We calculate the mean nearest-neighbour distance, lattice parameter c and density of states near the Fermi level of 10 crystals of the NiAs type that contain antimony. We use PBEsol and run the calculations in VASP. The table below shows the results.

```
crystal  mean nearest-neighbour distance (Å)  c (Å)  DOS within 0.2 eV of the Fermi level (states/eV per atom)
FeSb                                  2.5339   4.95                                                      0.883
MnSb                                  2.6737   5.46                                                      0.755
CoSb                                  2.5514   5.12                                                      0.632
CrSb                                  2.6915   5.73                                                      0.583
GaSb                                  2.8644   7.20                                                      0.565
SbI                                   3.2989  10.12                                                      0.543
SbTe                                  3.1339   8.44                                                      0.531
PtSb                                  2.7484   5.46                                                      0.449
AgSb                                  2.8203   5.52                                                      0.425
YSb                                   3.0942   7.41                                                      0.207
```

The lattice parameter c and the mean nearest-neighbour distance tend to rise together. A larger lattice parameter c usually goes with a larger mean nearest-neighbour distance. An exception is CrSb against PtSb: CrSb has the larger lattice parameter c of the two (5.73 Å against 5.46 Å), yet its mean nearest-neighbour distance of 2.6915 Å is smaller than that of PtSb (2.7484 Å). The lattice parameter c of SbI is 10.12 Å. This is the largest value here. The smallest value belongs to FeSb, at 4.95 Å.